The maximum zone-centre phonon frequency without LO shift and Poisson's ratio of crystals that contain silicon from calculation

Below are the maximum zone-centre phonon frequency without LO shift and Poisson's ratio of 12 crystals that contain silicon, obtained from optB88-vdW calculations in CP2K.

| crystal | structure | max. phonon at Γ, no LO shift (cm⁻¹) | Poisson's ratio |
|---|---|---|---|
| Si11Ge | Pmm2 | 502 | 0.2022 |
| ZnSiN2 | P3m1 | 992 | 0.2634 |
| SiGe | zinc blende | 396 | 0.1880 |
| SiC | zinc blende | 779 | 0.1466 |
| SiSn | zinc blende | 334 | 0.2082 |
| TaSi | rock salt | 346 | 0.3003 |
| HfSiGe | Fdd2 | 317 | 0.2085 |
| RuSi | CsCl type | 196 | 0.3292 |
| HgSiBiN | P3m1 | 779 | 0.4146 |
| Si7Ge4Sn3 | Cm | 453 | 0.1984 |
| SiO2 | CdI2 type | 828 | 0.2688 |
| NiSi2 | fluorite | 303 | 0.3490 |

The lowest Poisson's ratio, 0.1466, belongs to SiC, and the highest, 0.4146, to HgSiBiN. No consistent trend links the maximum zone-centre phonon frequency without LO shift to the Poisson's ratio here. A mean Poisson's ratio of 0.1993 is found for the 4 crystals that contain germanium, compared with 0.2850 for all others.